**Maximum atomic spin moment and defect formation energy of point defects in crystals that contain sodium**

Calculated maximum atomic spin moment and defect formation energy for 14 point defects in crystals that contain sodium. Method PBE, program VASP.

```
crystal,crystal structure,defect,max. spin moment of an atom (μB),defect formation energy (eV)
Na4BrCl3,Immm,"Cl vacancy (site 1 of 2), −0.75% biaxial strain in the (100) plane, cell of 31 atoms",0.0,4.413
NaH,I4/mmm,"H interstitial, +1% biaxial strain in the (001) plane, cell of 33 atoms",0.1,1.830
Na3BN2,P2_1/c,"Na vacancy (4-fold site), cell of 23 atoms",0.1,2.278
NaSb3F10,P6_3,"Cu interstitial, cell of 29 atoms",0.2,2.672
Na3LiI4,P-43m,"Cu interstitial, cell of 33 atoms",0.2,2.843
NaLiS2,P3m1,"S-on-Li antisite (site 2 of 4), cell of 48 atoms",0.3,3.732
KNaBr2F8,I422,"Br interstitial, cell of 25 atoms",0.3,1.389
NaTiO2,R-3m,"Ti vacancy, cell of 27 atoms",0.4,0.853
NaLiCu2O4,P-1,"Cu vacancy (site 1 of 2), cell of 23 atoms",0.5,4.576
Na5CoSO2,P4/mmm,"O vacancy, cell of 35 atoms",1.9,5.652
NaCo5O3F5,Cm,"O vacancy (site 3 of 3), cell of 27 atoms",2.6,3.172
NaCrSe2,R-3m,"Se vacancy, cell of 27 atoms",3.3,2.730
NaMnAs,P4/nmm,"As-on-Mn antisite, cell of 24 atoms",3.6,1.743
Na4Li2MnCl8,I4/mmm,"Na vacancy, cell of 29 atoms",4.1,3.188
```

The Na vacancy in Na4Li2MnCl8 has the largest maximum atomic spin moment in the table, 4.1 μB. The Cl vacancy in Na4BrCl3 has the smallest, 0.0 μB. No clear relation between defect formation energy and maximum atomic spin moment in this table. The defects considered carry no charge, and their energies assume atoms exchanged with the pure elements.